# Change in volume per atom and distance to the site's neighbours computed for point defects in crystals that contain titanium

Listed below are the change in volume per atom and distance to the site's neighbours of 15 point defects in crystals that contain titanium. All values were calculated with PBEsol using Quantum ESPRESSO.

| crystal | crystal structure | defect | change in volume (%) | mean distance to neighbours (Å) |
|---|---|---|---|---|
| Sr3Ti2O7 | I4/mmm | Ta-doped, cell of 24 atoms | 2.43 | 1.977 |
| TiH2 | I4/mmm | 12.5% O | 6.40 | 2.116 |
| Zr2HfTi2N5 | R-3m | 20% C | 1.32 | 2.160 |
| Hf3TiC4 | Cmmm | Mn-doped, cell of 32 atoms | −0.65 | 2.210 |
| TiNbPb2O6 | Pmm2 | 16.7% N | 5.57 | 2.224 |
| Ti4CN3 | Cmmm | 8.33% F | 1.38 | 2.277 |
| HfTi3N4 | R-3m | Pb-doped, cell of 32 atoms | 4.64 | 2.335 |
| MgTiO3 | R-3 | 16.7% P | 19.51 | 2.554 |
| TiMoSi4 | F222 | Nb-doped, cell of 36 atoms | 0.70 | 2.664 |
| ZrTiSi2 | Pmc2_1 | 25% Nb | −1.96 | 2.679 |
| TiSi2 | Cmcm | Al-doped, cell of 30 atoms | 0.53 | 2.745 |
| Sr2TiNbO6 | I4/m | 25% Y | −1.25 | 2.747 |
| Zr2TiPb3O9 | Pm | 11.1% P | 7.72 | 2.768 |
| Ti2AlCu | Cmmm | 12.5% Zr | 2.66 | 2.822 |
| TiPd2WSi4 | P4/mmm | Cd-doped, cell of 32 atoms | 1.66 | 2.885 |

Sorting by the change in volume per atom does not bring the distance to the site's neighbours into any recognisable order.